### Crystals of space group I-42d that contain phosphorus compared by band gap, lattice parameter a and density

For 6 crystals of space group I-42d that contain phosphorus, the band gap, lattice parameter a and density below were calculated with r2SCAN+D3(BJ)-ATM in the unnamed plane-wave code. The mean atomic mass needs no calculation of the crystal. The formula gives it.

| crystal | band gap (eV) | a (Å) | density (g/cm³) | mean atomic mass (u) |
|---|---|---|---|---|
| Ga2SbP | 1.27 | 5.77 | 5.087 | 73.0 |
| Ga2AsP | 1.71 | 5.54 | 4.801 | 61.3 |
| CdSiP2 | 1.58 | 5.67 | 4.001 | 50.6 |
| AgPN2 | 2.40 | 4.85 | 6.331 | 41.7 |
| MgGeP2 | 1.70 | 5.75 | 3.024 | 39.7 |
| MgSiP2 | 1.58 | 5.71 | 2.302 | 28.6 |

As a tendency, the lattice parameter a is smaller where the band gap is larger. An exception: MgGeP2 has a larger band gap than CdSiP2 (1.70 eV against 1.58 eV), and still its lattice parameter a of 5.75 Å is larger than that of CdSiP2, 5.67 Å. The largest band gap belongs to AgPN2, at 2.40 eV, and the smallest band gap to Ga2SbP, at 1.27 eV.